## Crystals of space group P2_1: formation energy, net spin moment per atom and lattice parameter a

The table lists the formation energy, net spin moment per atom and lattice parameter a of 17 crystals of space group P2_1, calculated with PBE in VASP.

| crystal | formation energy (eV/atom) | net moment per atom (μB) | a (Å) |
|---|---|---|---|
| LaCrIr | -0.16 | 0.000 | 6.50 |
| MnCoSi11Ge | 0.12 | 0.000 | 6.43 |
| CoNiGe6As6 | -0.10 | 0.000 | 6.41 |
| CoGe3As3 | -0.12 | 0.000 | 6.36 |
| CrCoSi6As6 | -0.07 | 0.214 | 6.27 |
| CrSi3P3 | -0.14 | 0.000 | 6.15 |
| FeCoSi6P6 | -0.28 | 0.070 | 5.93 |
| Co2Si5P7 | -0.28 | 0.000 | 5.91 |
| TaVO4 | -2.56 | 0.333 | 4.99 |
| MnMoGe2 | -0.10 | 0.633 | 4.93 |
| FeMoGe2 | -0.06 | 0.460 | 4.89 |
| VCdAu4 | 0.01 | 0.000 | 4.88 |
| CrCoGe2 | -0.06 | 0.224 | 4.74 |
| MnPtSiGe | -0.28 | 0.349 | 4.71 |
| CoRuSi2 | -0.58 | 0.228 | 4.61 |
| FeCoSiGe | -0.33 | 0.265 | 4.55 |
| Cr3Ni3B2 | -0.16 | 0.270 | 4.44 |

Although the lattice parameter a of MnMoGe2, 4.93 Å, is almost equal to that of VCdAu4, 4.88 Å, their net spin moments per atom differ clearly, at 0.633 μB and 0.000 μB. Lattice parameter a and net spin moment per atom are negatively correlated in this set: crystals whose lattice parameter a is larger mostly have a smaller net spin moment per atom. Compared with VCdAu4, CrCoSi6As6 combines a larger lattice parameter a (6.27 Å versus 4.88 Å) with a larger net spin moment per atom (0.214 μB versus 0.000 μB), contrary to the tendency stated above. The 3 crystals that contain phosphorus have a mean net spin moment per atom of 0.023 μB, compared with 0.213 μB for the others.